**Crystals that contain lithium: volume per atom and minimum direct gap**

Below are volume per atom and minimum direct gap of 13 crystals that contain lithium. The values come from r2SCAN calculations run in the unnamed plane-wave code. Unlike the other columns, mean atomic mass is fixed by the formula.

```
crystal     structure  volume per atom (Å³)  minimum direct gap (eV)  mean atomic mass (u)
LiMoBiO6         Imma                  15.8                     1.95                    45
LiIn2CuSe4        I-4                  25.3                     0.82                    77
Li2WSiO6         P4/m                   9.4                     2.61                    32
LiLaTiO4       P4/nmm                  12.3                     2.93                    37
CaLi2SiO4       I-42m                  10.2                     6.73                    18
LiSiNO         Pca2_1                   9.8                     6.28                    16
Li2SnN2         P-3m1                  10.0                     2.78                    32
KLiNbSbO6          R3                  12.0                     3.43                    36
Li2GeSe3           Cm                  24.0                     0.16                    54
LiInSe2        Pna2_1                  26.4                     2.17                    70
Li2TaNbO6        P4/m                  11.3                     2.87                    38
Li3BiS3           R3c                  20.0                     3.15                    47
Li2CdSiTe4      I-42m                  30.6                     1.65                    83
```

Mean atomic mass and minimum direct gap tend to move in opposite directions: where mean atomic mass is higher, minimum direct gap is usually smaller. Li3BiS3 and Li2WSiO6 go against this tendency. Li3BiS3 has the higher mean atomic mass (47 u against 32 u), yet its minimum direct gap is larger: 3.15 eV against 2.61 eV. Averaged over the 3 crystals that contain selenium, minimum direct gap is 1.05 eV. Over the remaining crystals it is 3.44 eV.